Calculations with r2SCAN, run in the unnamed plane-wave code, supply the electron mean free path at 300 K and c-axis product of resistivity and mean free path of the 15 crystals that contain cobalt in the table. The mean atomic mass in the table follows from the formula and not from the calculations.

| crystal | mean atomic mass (u) | electron mean free path at 300 K (nm) | c-axis product of resistivity and mean free path (×10⁻¹⁶ Ω m²) |
|---|---|---|---|
| Ta2Al3Co (R-3m) | 83.6 | 3.8 | 12.788 |
| AlGa2Co2 (P-3m1) | 56.9 | 5.2 | 9.353 |
| TaAlCo2 (P4/mmm) | 81.4 | 9.6 | 9.088 |
| CoAuSn2 (P-3m1) | 123.3 | 9.6 | 25.625 |
| TaAlCoPt (P4mm) | 115.5 | 12.2 | 18.045 |
| NbCo2Rh (P4/mmm) | 78.4 | 12.2 | 9.563 |
| AlCo2Ge2 (P-3m1) | 58.0 | 12.3 | 21.537 |
| CoW (P4/mmm) | 121.4 | 12.6 | 9.441 |
| CaCo2Ge2 (I4/mmm) | 60.6 | 14.2 | 14.059 |
| Al3Co2Ag (P4/mmm) | 51.1 | 15.4 | 11.266 |
| AlCo2Si2 (P-3m1) | 40.2 | 18.4 | 20.763 |
| Al2CoRu (P4/mmm) | 53.5 | 18.8 | 13.668 |
| Al3CoNiRu (P3m1) | 49.9 | 27.7 | 16.243 |
| Al3Co2Ru (P4/mmm) | 50.0 | 32.2 | 20.369 |
| AlGaCo2 (P4/mmm) | 53.6 | 52.3 | 20.884 |

A longer electron mean free path at 300 K usually goes with a lower mean atomic mass, although the trend is not strict. One exception involves CoW and AlGa2Co2. Although CoW has the longer electron mean free path at 300 K, with 12.6 nm against 5.2 nm, its mean atomic mass of 121.4 u is higher than that of AlGa2Co2, 56.9 u. For TaAlCoPt the electron mean free path at 300 K is 12.2 nm and for AlCo2Ge2 it is 12.3 nm, almost the same, but the mean atomic mass reaches 115.5 u and 58.0 u respectively.